**Density, volume per atom, maximum atomic spin moment and formation energy for a set of crystals that contain manganese**

We report calculated density, volume per atom, maximum atomic spin moment and formation energy for 18 crystals that contain manganese. Calculations used PBEsol in Quantum ESPRESSO.

| crystal | structure | density (g/cm³) | volume per atom (Å³) | max. spin moment of an atom (μB) | formation energy (eV/atom) |
|---|---|---|---|---|---|
| MgMn3Te4 | P-43m | 4.62 | 31.4 | 4.3 | -0.110 |
| Mn2ZnCdTe4 | Cm | 5.38 | 30.8 | 4.3 | -0.129 |
| MnCuSb | I-4m2 | 7.47 | 17.8 | 3.8 | 0.141 |
| Mn3CoO4 | R-3m | 6.07 | 9.8 | 3.8 | -1.065 |
| VMnB2O6 | R-3 | 4.15 | 8.9 | 3.8 | -2.231 |
| Mn2FeSe2S | P3m1 | 6.26 | 15.7 | 3.7 | -0.251 |
| K2MnCuF6 | Fm-3m | 3.83 | 13.5 | 3.7 | -2.369 |
| MnNi2Pt | Cmmm | 12.42 | 12.3 | 3.4 | -0.103 |
| Mn2Ni3Pt3 | P4mm | 14.21 | 12.7 | 3.4 | -0.201 |
| MnNiRhSi | F-43m | 8.37 | 12.1 | 3.3 | -0.435 |
| Na2TaMn3O8 | R-3m | 5.21 | 11.8 | 3.3 | -1.939 |
| MnCuO2 | C2/m | 5.54 | 11.3 | 3.2 | -1.211 |
| Mn2InSb | P-6m2 | 7.99 | 18.0 | 2.4 | 0.064 |
| Sr2TiMnO6 | Fm-3m | 5.53 | 11.2 | 2.3 | -2.851 |
| Sr2MnCoO6 | P4/mmm | 5.92 | 10.8 | 2.2 | -2.083 |
| BaMn4O8 | R-3m | 4.66 | 13.3 | 2.1 | -2.002 |
| MnCoAg2O4 | P-6m2 | 7.45 | 11.0 | 2.0 | -1.002 |
| HfMnSi | Cmcm | 9.91 | 14.6 | 1.3 | -0.725 |

Among the listed crystals, volume per atom is largest for MgMn3Te4 (31.4 Å³) and smallest for VMnB2O6 (8.9 Å³). Crystals with a higher formation energy tend to have a larger volume per atom.

Compared with K2MnCuF6, MnCoAg2O4 has a higher formation energy (-1.002 eV/atom against -2.369 eV/atom), while its volume per atom is smaller (11.0 Å³ against 13.5 Å³). The volume per atom averages 11.0 Å³ over the 8 entries that contain oxygen and 17.9 Å³ over all other entries.